The table below lists the surface energy, electron affinity and band gap of 13 films with (010) faces that contain arsenic, all calculated with PBEsol in GPAW 26.7.0.

```
crystal,crystal structure,film,surface energy (J/m²),electron affinity (eV),band gap (eV)
AlBAsN(010),Cm,6.6 Å,1.0,4.075,0.9
Al2InAsP2(010),Imm2,12.0 Å,1.0,4.502,0.7
Ga5AsP4(010),Cm,7.8 Å,0.9,4.120,1.1
Al3SbAs2(010),Imm2,12.4 Å,0.8,4.382,0.5
AlGaInAs3(010),Cm,6.2 Å,0.7,4.826,0.3
Al4Sb2AsP(010),Cm,8.3 Å,0.7,4.334,0.9
In3As2P(010),Imm2,6.4 Å,0.6,4.585,0.5
Al2Ga3As5(010),Cm,4.0 Å,0.6,3.769,1.7
AlIn4As2P3(010),Cm,4.2 Å,0.6,3.714,1.7
In4SbAsP2(010),Cm,10.7 Å,0.5,4.136,0.8
Ga5Sb4As(010),Cm,4.3 Å,0.5,3.897,1.0
GaIn3As4(010),Cm,4.2 Å,0.5,3.626,1.5
Sb4AsPS4(010),Cm,3.9 Å,0.3,4.072,1.3
```

Broadly, the crystals with a larger electron affinity are the ones with a smaller band gap, though there are exceptions. A case that breaks the pattern is Al2Ga3As5(010). Its electron affinity is larger than that of GaIn3As4(010) (3.769 eV vs. 3.626 eV), and still its band gap is larger, 1.7 eV against 1.5 eV for GaIn3As4(010).